Volume per atom and band gap of crystals that contain hafnium

The table below lists the volume per atom and band gap of 6 crystals that contain hafnium, all calculated with revPBE in SIESTA.

| crystal | structure | volume per atom (Å³) | band gap (eV) |
|---|---|---|---|
| HfO2 | P4_2/nmc | 11.55 | 4.62 |
| Hf2Au | I4/mmm | 20.76 | 0.00 |
| HfGeO4 | I4_1/a | 10.84 | 3.75 |
| HfO2 | fluorite | 11.17 | 3.81 |
| HfCo2Si2 | I4/mmm | 13.61 | 0.00 |
| HfAu2 | I4/mmm | 18.96 | 0.00 |

For the 3 entries that contain oxygen, the band gap averages 4.06 eV. The corresponding mean for the other entries is 0.00 eV. In general, the volume per atom falls as the band gap rises, though not in every case. The trend does not hold for HfO2 (P4_2/nmc) and HfGeO4. Although the band gap of HfO2 (P4_2/nmc) is larger (4.62 eV compared with 3.75 eV), its volume per atom of 11.55 Å³ is larger than the 10.84 Å³ of HfGeO4.